### Longitudinal speed of sound and Poisson's ratio of crystals of two elements

I calculated the longitudinal speed of sound and Poisson's ratio of 11 crystals of two elements with PET-OMat-S+D3(BJ) in UPET 0.3.1, and the results are in the table below.

| crystal | structure | longitudinal speed of sound (km/s) | Poisson's ratio |
|---|---|---|---|
| Te7Se5 | P1 | 2.843 | 0.304 |
| MgTe2 | Pa-3 | 3.810 | 0.258 |
| BaS | rock salt | 4.219 | 0.257 |
| InN | wurtzite | 5.478 | 0.308 |
| MgS | wurtzite | 6.234 | 0.375 |
| Li2S | antifluorite | 7.328 | 0.191 |
| GaN | wurtzite | 7.373 | 0.228 |
| ScN | rock salt | 9.799 | 0.185 |
| CO2 | P4_12_12 | 10.137 | 0.095 |
| AlN | wurtzite | 10.498 | 0.239 |
| BN | wurtzite | 15.970 | 0.118 |

MgS has the highest Poisson's ratio in the table, 0.375, and CO2 the lowest, 0.095. As a rule, a higher longitudinal speed of sound goes with a lower Poisson's ratio in this table, with some exceptions. MgS and MgTe2 go against this. The longitudinal speed of sound of MgS is higher (6.234 km/s against 3.810 km/s), but its Poisson's ratio is higher than that of MgTe2 (0.375 against 0.258). AlN and Li2S go against the tendency as well: AlN has the higher longitudinal speed of sound (10.498 km/s against 7.328 km/s), yet its Poisson's ratio of 0.239 is higher than the 0.191 of Li2S. No uniform trend of the Poisson's ratio accompanies the steps down the group in BN 0.118, AlN 0.239, GaN 0.228, InN 0.308.